PBE calculations in SIESTA gave the density, minimum optical phonon frequency and band gap listed here for 16 crystals that contain lutetium.

```
crystal	structure	density (g/cm³)	min. optical phonon at Γ (cm⁻¹)	band gap (eV)
LuAlAu	half-Heusler	9.6	131.87	0.000
LuYMgOs	F-43m	9.3	98.26	0.000
LuVO4	I4_1/amd	6.1	94.79	2.835
NaLuO2	R-3m	7.0	145.46	3.583
LuIn3	Cu3Au type	8.8	83.48	0.000
LuH2	fluorite	9.3	951.20	0.000
Lu2InN3	I4/mmm	10.3	99.45	0.571
NaLuS2	R-3m	4.9	129.91	2.233
LuCuBrN	P3m1	7.3	-32.03	1.659
LuScF6	P-3m1	5.2	-45.14	5.797
LuYAuOs	F-43m	13.1	87.67	0.000
LuZrHf2	Pmm2	10.9	69.20	0.000
LuYZnOs	F-43m	10.7	96.89	0.000
Lu3ScS4	Pm-3m	7.5	67.92	0.000
NaLuSe2	R-3m	5.9	107.03	1.942
LuYCuOs	F-43m	11.0	105.62	0.000
```

At the top of the range in density stood LuYAuOs with 13.1 g/cm³, and at the bottom NaLuS2 with 4.9 g/cm³. In most pairs of crystals, the one with the higher density had the smaller band gap.

Against this tendency, Lu2InN3 had a higher density than Lu3ScS4 (10.3 g/cm³ and 7.5 g/cm³) but a larger band gap (0.571 eV and 0.000 eV). The series NaLuO2 7.0 g/cm³, NaLuS2 4.9 g/cm³, NaLuSe2 5.9 g/cm³ replaced one element by the next in its group, and the density changed direction along the way. The 4 crystals that contain yttrium had a mean density of 11.0 g/cm³, the others one of 7.7 g/cm³. In the table of phonon frequencies, a negative entry marked an imaginary frequency, which showed that the structure was not stable in this form. The calculations did not settle whether all of these crystals can be made, and some have never been made.